### Crystals with the Heusler structure: elastic constant C12, lattice parameter a, formation energy and elastic constant C11

We ran PBE calculations in VASP for 9 crystals with the Heusler structure and report their elastic constant C12, lattice parameter a, formation energy and elastic constant C11 in the following table.

```
crystal  C12 (GPa)   a (Å)  formation energy (eV/atom)  C11 (GPa)
Li2LaCd       25.8  7.2066                     -0.1022         45
MgCdAg2       67.6  6.7169                     -0.1700         77
Ga2AgAu       74.3  6.6189                     -0.0282         64
LiGa2Ag       55.4  6.4518                     -0.1721         54
LiPd2Sb       98.8  6.3687                     -0.6068        122
Li2AgAu       48.0  6.2829                     -0.4090         55
CuRh2Sn      156.0  6.2179                     -0.3323        225
Al2CuRh      144.0  6.0023                     -0.6252        180
TaAlFe2      128.6  5.9062                     -0.4612        409
```

In most cases, the crystal with the higher formation energy also has the larger lattice parameter a. Compare CuRh2Sn and LiPd2Sb: CuRh2Sn has a higher formation energy, -0.3323 eV/atom against -0.6068 eV/atom, and still its lattice parameter a of 6.2179 Å is smaller than the 6.3687 Å of LiPd2Sb.